**Computed minimum direct gap and ionisation energy across films with (0001) faces**

Here are 8 films with (0001) faces with their minimum direct gap and ionisation energy. Every value was computed with HSE06, and the runs were done in VASP. Structural relaxation was done in a separate step with PBEsol, ahead of these calculations.

```
crystal        crystal structure                               film  minimum direct gap (eV)  ionisation energy (eV)
Na3Bi(0001)             P6_3/mmc                              9.6 Å                     0.53                    3.07
Ge(0001)                P6_3/mmc                    6.6 Å, H-capped                     1.46                    4.99
Ge4Cl(0001)                    –  13 Å, H-capped, Cl at the surface                     0.86                    6.20
Sn3N4(0001)               P6_3/m                              5.2 Å                     1.13                    6.32
Al3GaO6(0001)                  –             9 Å, Ga at the surface                     5.60                    7.54
In2O3(0001)                 R-3c                              7.3 Å                     3.08                    7.76
LaCl3(0001)               P6_3/m                             10.8 Å                     5.72                    7.78
SiO2(0001)                P3_221                              5.5 Å                     5.28                    9.49
```

The ionisation energy and the minimum direct gap follow each other fairly well. A higher ionisation energy usually means a larger minimum direct gap. Not every crystal fits, though. Ge4Cl(0001) has an ionisation energy of 6.20 eV against 4.99 eV for Ge(0001), but its minimum direct gap, at 0.86 eV, is smaller than the 1.46 eV of Ge(0001).